# Calculated values: mean nearest-neighbour distance, density and band gap of crystals of space group P4mm

For 9 crystals of space group P4mm I calculated mean nearest-neighbour distance, density and band gap with r2SCAN. The runs were done in the unnamed plane-wave code, and the results are in the table. The mean atomic mass is not a calculated result. It follows directly from the formula.

| crystal | mean nearest-neighbour distance (Å) | density (g/cm³) | mean atomic mass (u) | band gap (eV) |
|---|---|---|---|---|
| BaTiO3 | 2.0847 | 5.97 | 47 | 2.23 |
| PbTiO3 | 1.9822 | 7.60 | 61 | 2.15 |
| RbNbO3 | 2.0832 | 4.64 | 45 | 2.10 |
| KNbO3 | 2.0924 | 4.60 | 36 | 2.00 |
| TiSnO3 | 1.9463 | 5.37 | 43 | 1.24 |
| TiPbS3 | 2.4029 | 4.76 | 70 | 0.45 |
| BaTiS3 | 2.5386 | 4.13 | 56 | 0.00 |
| BaTiSe3 | 2.6623 | 5.36 | 84 | 0.00 |
| AlCoCuRu | 2.4871 | 8.49 | 63 | 0.00 |

The 5 crystals that contain oxygen have a mean band gap of 1.94 eV, the rest a mean of 0.11 eV. Mean nearest-neighbour distance and band gap run against each other here: a larger mean nearest-neighbour distance mostly comes with a smaller band gap. BaTiO3 goes against this: its mean nearest-neighbour distance is larger than that of TiSnO3 (2.0847 Å against 1.9463 Å), yet its band gap is larger (2.23 eV against 1.24 eV).